Listed here are the band gap and ionisation energy of 7 films with (10-10) faces, each value calculated with LDA in SIESTA. For the structures I relied on a prior relaxation with r2SCAN.

| crystal | crystal structure | film | band gap (eV) | ionisation energy (eV) |
|---|---|---|---|---|
| MgPb3S4(10-10) | R-3m | 3.5 Å | 0.269 | 4.4 |
| GaSb(10-10) | wurtzite | 11.2 Å | 0.439 | 4.6 |
| SiGe(10-10) | wurtzite | 6.8 Å, H-capped | 1.062 | 4.6 |
| InN(10-10) | wurtzite | 6.1 Å | 0.783 | 5.4 |
| YAuO2(10-10) | P6_3/mmc | 12.2 Å | 2.654 | 5.7 |
| Zn2CdHg3Se3S3(10-10) | P31m | 6.2 Å | 1.913 | 5.9 |
| MgZn2Cd3O6(10-10) | P31m | 5.1 Å | 1.389 | 5.9 |

The ionisation energy tends to grow with the band gap, with some exceptions. The tendency does not hold for YAuO2(10-10) and MgZn2Cd3O6(10-10). The band gap of YAuO2(10-10) is larger (2.654 eV against 1.389 eV), but its ionisation energy (5.7 eV) is lower than that of MgZn2Cd3O6(10-10) (5.9 eV).